**A table of crystals that contain chromium with their Fermi velocity and density of states near the Fermi level**

Here we collect 11 crystals that contain chromium together with their Fermi velocity and density of states near the Fermi level. Every value was calculated with LDA, using CP2K. Before these calculations, the structures were relaxed with a different method, PBEsol.

```
crystal            mean Fermi velocity (×10⁵ m/s)  DOS within 0.2 eV of the Fermi level (states/eV per atom)
CrCo2Si (Heusler)                            1.19                                                       2.58
CrCoAsP (P3m1)                               2.72                                                       0.75
MnCrTe2 (P-3m1)                              3.58                                                       0.62
ZnCrTe2 (R-3m)                               4.43                                                       0.45
CrMoCN (P3m1)                                4.21                                                       0.48
CrB2 (P6/mmm)                                2.55                                                       0.90
CrSb (NiAs type)                             4.75                                                       0.55
CrGe (NiAs type)                             1.78                                                       1.05
Cr2Al (I4/mmm)                               2.77                                                       0.85
CrFeP2 (P-3m1)                               2.22                                                       0.71
Cr2SbTe (P-6m2)                              3.95                                                       0.59
```

In most of the table, the density of states near the Fermi level falls as the Fermi velocity rises, so that a higher Fermi velocity tends to come with a lower density of states near the Fermi level. Cr2Al and CrFeP2 go against the tendency. Although the Fermi velocity of Cr2Al is higher (2.77 ×10⁵ m/s versus 2.22 ×10⁵ m/s), its density of states near the Fermi level is higher than that of CrFeP2 (0.85 states/eV per atom versus 0.71 states/eV per atom). Of all the crystals in the table, CrCo2Si has the highest density of states near the Fermi level, 2.58 states/eV per atom, and ZnCrTe2 the lowest, 0.45 states/eV per atom.